## Calculated formation energy and band gap of crystals that contain magnesium

This table collects the formation energy and band gap of 15 crystals that contain magnesium. The values come from r2SCAN calculations carried out in GPAW. The column of mean atomic mass derives from composition alone.

| crystal | structure | mean atomic mass (u) | formation energy (eV/atom) | band gap (eV) |
|---|---|---|---|---|
| Mg2SiSnN4 | C2 | 31.43 | -0.87 | 2.74 |
| Mg2Cd2HgTeSe4 | C2 | 91.75 | -0.88 | 1.44 |
| Mg2Ni | P6_222 | 35.77 | -0.12 | 0.00 |
| MgCd2TeSe2 | Cmc2_1 | 89.11 | -0.91 | 1.15 |
| Mg2Cd3Ag3 | P-6m2 | 88.68 | -0.12 | 0.00 |
| MgSc2HfO6 | Imm2 | 38.87 | -3.47 | 3.60 |
| Mg2Ge2Te3S3 | Cm | 67.28 | -0.46 | 0.00 |
| Li4MgP2 | R-3m | 16.29 | -0.66 | 1.13 |
| Mg3Zn2CdTe6 | Pm | 90.14 | -0.79 | 1.78 |
| Mg3PtTe2Se2 | Pmmm | 85.14 | -0.77 | 0.00 |
| MgZnTe2 | R-3m | 86.22 | -0.57 | 0.00 |
| MgSnS2 | Pmm2 | 51.78 | -0.98 | 0.19 |
| MgGeP2 | R-3m | 39.72 | -0.12 | 0.00 |
| MgZnO2 | Fd-3m | 30.42 | -2.24 | 3.49 |
| Mg3Au | P6_3/mmc | 67.47 | -0.42 | 0.00 |

Crystals with a larger band gap tend to have a lower formation energy. The trend does not hold for Mg3Zn2CdTe6 against MgSnS2. Although Mg3Zn2CdTe6 has a larger band gap, 1.78 eV compared with 0.19 eV, its formation energy of -0.79 eV/atom is higher than the -0.98 eV/atom of MgSnS2.